# Crystals that contain silicon, computed density and volume per atom

For 8 crystals that contain silicon, the density and volume per atom were calculated with PBE using VASP 6.6.1. The results are collected in the following table.

\begin{tabular}{lrr}
\hline
crystal & density (g/cm³) & volume per atom (Å³) \\
\hline
CoNiIr2Si4 (Pm) & 9.5 & 13.4 \\
Ta2MoSiN2 (Amm2) & 10.6 & 13.4 \\
SiGeSn2C4 (P3m1) & 5.8 & 13.8 \\
NbMo2Si6 (C222) & 6.0 & 13.9 \\
CoNiRu2Si8 (R3m) & 5.3 & 14.1 \\
Pd6MoSi6 (P6/mmm) & 7.7 & 15.0 \\
CaCuSi (P-62m) & 3.9 & 18.7 \\
Si5Sn2C (Cmm2) & 3.9 & 20.8 \\
\hline
\end{tabular}

The density and the volume per atom tend to move in opposite directions: where the density is higher, the volume per atom is mostly smaller. Pd6MoSi6 and SiGeSn2C4 run against this tendency. Pd6MoSi6 has the higher density of the two (7.7 g/cm³ against 5.8 g/cm³), yet its volume per atom is larger (15.0 Å³ against 13.8 Å³). Although Pd6MoSi6 has the larger volume per atom, it is the denser of the two because its atoms are heavier on average: the mean atomic mass is 69.46 u for Pd6MoSi6 against 48.27 u for SiGeSn2C4.